**Summary of volume per atom and density for crystals that contain iridium**

For 10 crystals that contain iridium we calculated the volume per atom and density with r2SCAN, running the unnamed code, and the results are summarised below. Unlike the other columns, the mean atomic mass comes straight from the formula rather than from the calculations.

```
crystal              mean atomic mass (u)  volume per atom (Å³)  density (g/cm³)
KIr (P6/mmm)                       115.66                  25.9              7.4
Al3Ir (Cu3Au type)                  68.29                  14.2              8.0
IrO2 (rutile)                       74.74                  10.6             11.7
IrBi (zinc blende)                 200.60                  28.0             11.9
IrO (zinc blende)                  104.11                  13.2             13.1
IrSe (rock salt)                   135.60                  17.1             13.2
IrO (NiAs type)                    104.11                  11.7             14.8
RhIr2B2 (I4/mmm)                   101.79                  11.3             15.0
ZnIr2 (cubic Laves)                149.94                  15.9             15.7
Ir3Mo (P6_3/mmc)                   168.15                  14.4             19.4
```

- Of these crystals, IrBi has the largest volume per atom, at 28.0 Å³, whilst IrO2 has the smallest volume per atom, at 10.6 Å³.
- On the whole, the volume per atom is larger where the mean atomic mass is higher.
- The tendency does not hold for Ir3Mo against KIr: the mean atomic mass is higher for Ir3Mo (168.15 u against 115.66 u), whereas its volume per atom is smaller (14.4 Å³ against 25.9 Å³).
- IrO (NiAs type) and Al3Ir go against the tendency too. Although the mean atomic mass of IrO (NiAs type) (104.11 u) is higher than that of Al3Ir (68.29 u), the volume per atom of IrO (NiAs type) (11.7 Å³) is smaller than that of Al3Ir (14.2 Å³).
- Splitting the table, the 3 crystals that contain oxygen give a mean volume per atom of 11.8 Å³, the remainder 18.1 Å³.